Films with (010) faces that contain molybdenum: density of states near the Fermi level and work function

Calculations with LDA, run in VASP 6.6.1, supply the density of states near the Fermi level and work function of the 13 films with (010) faces that contain molybdenum in the table. The structures we use had previously been relaxed with a different method, PBEsol.

\begin{tabular}{lrrrr}
\hline
crystal & crystal structure & film & DOS within 0.2 eV of the Fermi level (states/eV per atom) & work function (eV) \\
\hline
WMo3(010) & Immm & 8.9 Å & 0.895 & 4.94 \\
TiCoMo(010) & Ima2 & 11.7 Å & 1.196 & 3.98 \\
TiTaMo2(010) & – & 9 Å, Ta at the surface & 0.987 & 5.05 \\
Ta2Cr3Mo5(010) & – & 11 Å, Ta at the surface & 0.878 & 5.22 \\
TaNbW2Mo2(010) & Amm2 & 9.0 Å & 0.722 & 4.86 \\
TiMo(010) & – & 9 Å, Ti at the surface & 1.127 & 4.86 \\
CrMo(010) & – & 11 Å, Cr at the surface & 0.978 & 4.84 \\
WMo(010) & Cmmm & 13.4 Å & 0.704 & 4.97 \\
ZrTiMo2C4(010) & C2/m & 4.6 Å & 0.433 & 4.31 \\
Ti2Cr3Mo5(010) & – & 11 Å, Ti at the surface & 0.880 & 4.97 \\
MoCS(010) & Cmc2\_1 & 5.0 Å & 0.307 & 4.85 \\
V2Cr3Mo5(010) & – & 11 Å, V at the surface & 0.894 & 4.93 \\
TiCuMo2(010) & – & 9 Å, Cu at the surface & 1.093 & 4.56 \\
\hline
\end{tabular}

MoCS(010) has the lowest density of states near the Fermi level of the set and TiCoMo(010) the highest, with 0.307 states/eV per atom and 1.196 states/eV per atom. Knowing the density of states near the Fermi level of a crystal here tells little about its work function.